For 16 crystals that contain zinc, the minimum direct gaps were calculated with PBEsol+D3(BJ) using GPAW 26.7.0 and are given below. Before these calculations, all structures had been relaxed with r2SCAN. The column with the mean atomic mass follows from the formula alone.

```
crystal	structure	minimum direct gap (eV)	mean atomic mass (u)
Zn5HgTe6	P3m1	0.411	107.8
MgZn2Te3	Cm	1.240	89.6
Zn2TeSe	P3m1	0.425	84.3
Zn5HgSe6	Pm	0.564	83.4
Zn6Te2Se3S	P3m1	0.343	76.4
ZnBeCdSe3	P3m1	1.004	70.6
ZnSn2PbO6	R3	1.812	60.6
ZnBeSe2	I-42d	2.421	58.1
Zn3SeS2	P3m1	1.446	56.5
Zn3SO2	Cmc2_1	1.227	43.4
ZnCu2O4	I4_1/a	0.705	36.6
MgZnGa4O8	F-43m	2.976	35.5
ZnO2	Pa-3	2.339	32.5
MgZnO2	I4_1/amd	3.119	30.4
ZnBeO2	I-42d	2.685	26.6
ZnCO3	R-3c	4.577	25.1
```

As a tendency, the minimum direct gap is smaller for the crystals with a higher mean atomic mass. ZnSn2PbO6 does not follow this tendency: its mean atomic mass is higher than that of ZnCu2O4 (60.6 u compared with 36.6 u), yet its minimum direct gap is larger (1.812 eV compared with 0.705 eV). The mean minimum direct gap is 0.605 eV for the 4 crystals that contain tellurium and 2.073 eV for all others.